## Calculated maximum shift of a host atom, defect formation energy and density of states near the Fermi level of point defects in crystals that contain titanium

Calculated values of maximum shift of a host atom, defect formation energy and density of states near the Fermi level follow for 16 point defects in crystals that contain titanium. Method: PBE. Program: unnamed code.

| crystal | crystal structure | defect | max. shift of a host atom (Å) | defect formation energy (eV) | DOS within 0.4 eV of the Fermi level (states/eV per atom) |
|---|---|---|---|---|---|
| LiTiO2 | I4_1/amd | Li-on-Ti antisite, cell of 32 atoms | 0.180 | 0.05 | 0.28 |
| TiTaSi4 | F222 | Ti vacancy, cell of 35 atoms | 0.142 | 3.78 | 0.31 |
| ZrTi2N3 | I4/mmm | Zr vacancy, cell of 29 atoms | 0.139 | 3.12 | 0.35 |
| Hf2TiNb3N6 | P3m1 | N vacancy (site 3 of 6), cell of 47 atoms | 0.065 | 2.64 | 0.38 |
| TiSi | Pnma | B interstitial, cell of 33 atoms | 0.232 | 1.37 | 0.44 |
| TiW7 | P2/m | W-on-Ti antisite, cell of 32 atoms | 0.018 | 0.20 | 0.45 |
| Ti2N | P4_2/mnm | N interstitial, cell of 25 atoms | 0.073 | 2.58 | 0.48 |
| TiNbSiGe | Cm | H interstitial, cell of 33 atoms | 0.220 | 0.77 | 0.49 |
| TiAl4W | Amm2 | Ti vacancy, cell of 35 atoms | 0.129 | 1.83 | 0.56 |
| Ti3MoN2 | Imm2 | Ti interstitial, −3% biaxial strain in the (001) plane, cell of 31 atoms | 1.182 | 2.97 | 0.56 |
| Ti5TlSe8 | C2/m | Ti vacancy (site 3 of 3), cell of 27 atoms | 0.629 | 2.18 | 0.59 |
| TiSe | Pnma | Se interstitial, cell of 33 atoms | 1.957 | 6.04 | 0.67 |
| Ti3TaSi3Ge | Pmm2 | Ta-on-Ge antisite, cell of 32 atoms | 0.206 | 0.81 | 0.67 |
| Ti5Se4 | I4/m | C interstitial, cell of 28 atoms | 0.854 | 1.50 | 0.69 |
| TiPt8 | I4/mmm | Pt vacancy (next to 11 Pt and 1 Ti), cell of 26 atoms | 0.076 | 1.39 | 0.86 |
| TiW2 | Cmmm | W vacancy (site 3 of 3), cell of 35 atoms | 0.102 | 3.22 | 0.98 |

No clear pattern links the density of states near the Fermi level to the maximum shift of a host atom among these crystals.

The energies refer to neutral defects and to exchange of atoms with the pure elements.